## Memo on formation energy and band gap of crystals of space group I-4m2 that contain selenium

The formation energy and band gap of 13 crystals of space group I-4m2 that contain selenium are tabulated below. I obtained them from calculations with PBEsol, carried out in GPAW.

| crystal | formation energy (eV/atom) | band gap (eV) |
|---|---|---|
| Mg3Te2Se | -0.94 | 2.1 |
| Zn3SeS2 | -0.77 | 1.7 |
| ScGeSbSe4 | -0.68 | 0.0 |
| Zn2HgSe2S | -0.54 | 0.4 |
| MgCu2SeS2 | -0.53 | 0.0 |
| Cd2HgSe3 | -0.45 | 0.0 |
| ZnHg2SeS2 | -0.40 | 0.0 |
| RbCd2AsSe | -0.39 | 0.0 |
| InGeBiSe4 | -0.26 | 0.0 |
| InGeSbSe4 | -0.25 | 0.0 |
| GeSb2Se4 | -0.18 | 0.0 |
| GeSb2Te2Se2 | -0.06 | 0.0 |
| RbMn2AsSe | 0.01 | 0.0 |

The data show an inverse link between band gap and formation energy, although some crystals may not follow it. I find that Zn2HgSe2S and ScGeSbSe4 break the tendency. Zn2HgSe2S has the larger band gap (0.4 eV to 0.0 eV), while its formation energy, -0.54 eV/atom, is higher than that of ScGeSbSe4, -0.68 eV/atom. No crystal in the table exceeds RbMn2AsSe in formation energy (0.01 eV/atom), and none falls below Mg3Te2Se (-0.94 eV/atom).